**Density, mean nearest-neighbour distance and formation energy of crystals that contain nitrogen from calculation**

For 6 crystals that contain nitrogen, the density, mean nearest-neighbour distance and formation energy given below were calculated with r2SCAN+D3(BJ) using the unnamed plane-wave code. The formula alone fixes the mean atomic mass, so this column is not a calculated result.

```
crystal,structure,density (g/cm³),mean nearest-neighbour distance (Å),mean atomic mass (u),formation energy (eV/atom)
H3Se2C4NO,P-1,2.76,1.320,22,-0.0978
Te2H3C4NO,P-1,3.49,1.365,31,0.0022
HfV3N4,Pm-3m,8.54,2.111,48,-1.3225
In3BSb2N2,Pm,6.31,2.183,78,-0.0514
NbMoN2,P-6m2,8.69,2.188,54,-0.8986
Hf3VN4,Pm-3m,12.03,2.230,80,-1.8279
```

Of all entries, Te2H3C4NO has the highest formation energy (0.0022 eV/atom) and Hf3VN4 has the lowest (−1.8279 eV/atom). Crystals with a higher formation energy mostly have a lower density. Te2H3C4NO and H3Se2C4NO go against this tendency: Te2H3C4NO has the higher formation energy (0.0022 eV/atom against −0.0978 eV/atom), yet its density, 3.49 g/cm³, is higher than that of H3Se2C4NO, 2.76 g/cm³.